For 8 crystals of two elements, the transverse speed of sound, maximum zone-centre phonon frequency without LO shift and Poisson's ratio were calculated with r2SCAN, using VASP, and are listed below.

```
crystal     structure  transverse speed of sound (km/s)  max. phonon at Γ, no LO shift (cm⁻¹)  Poisson's ratio
FeTe2            Pnnm                             3.140                                   270           0.1777
AuSn        NiAs type                             1.408                                   157           0.3786
MoN2         P6_3/mmc                             5.468                                  1128           0.2437
ScSb        rock salt                             2.770                                   212           0.2536
Ga2Pd    antifluorite                             1.444                                   178           0.4297
LaB6            Pm-3m                             5.440                                  1266           0.1914
NbC           WC type                             3.549                                   500           0.3478
OsO3        ReO3 type                             4.063                                   727           0.2859
```

- As a tendency, the crystals with the higher maximum zone-centre phonon frequencies without LO shift also have the higher transverse speeds of sound.
- LaB6 and MoN2 depart from this tendency. The maximum zone-centre phonon frequency without LO shift of LaB6 is higher (1266 cm⁻¹ against 1128 cm⁻¹), but its transverse speed of sound is lower (5.440 km/s against 5.468 km/s).
- In the table, the transverse speed of sound of MoN2 (5.468 km/s) is the highest, and that of AuSn (1.408 km/s) the lowest.